Calculations with LDA, carried out in SIESTA 5.4.2, yielded the band gaps of the 8 crystals that contain indium shown in the table. Relaxation of the crystal structures had been carried out with PBE before these calculations. The mean atomic mass listed in the table is obtained from the formula alone.

| crystal | band gap (eV) | mean atomic mass (u) |
|---|---|---|
| In2SbAs (R3m) | 0.00 | 106.58 |
| In2GeTe2S2 (Imm2) | 0.00 | 88.80 |
| AlGaInSbAs2 (Pmn2_1) | 0.00 | 80.52 |
| NbInGeC (R3m) | 0.00 | 73.09 |
| AlInAs2 (P-4m2) | 0.37 | 72.91 |
| Hf2In2O7 (C2/m) | 2.43 | 63.51 |
| AlInP2 (Ima2) | 1.38 | 50.94 |
| Sc3InN4 (R-3m) | 0.58 | 38.21 |

For the 3 crystals that contain arsenic, the mean band gap amounts to 0.12 eV. For all others it is 0.88 eV. A higher mean atomic mass is in general accompanied by a smaller band gap. An exception is formed by Hf2In2O7 and Sc3InN4: Hf2In2O7 has the higher mean atomic mass (63.51 u against 38.21 u), yet its band gap is larger (2.43 eV against 0.58 eV).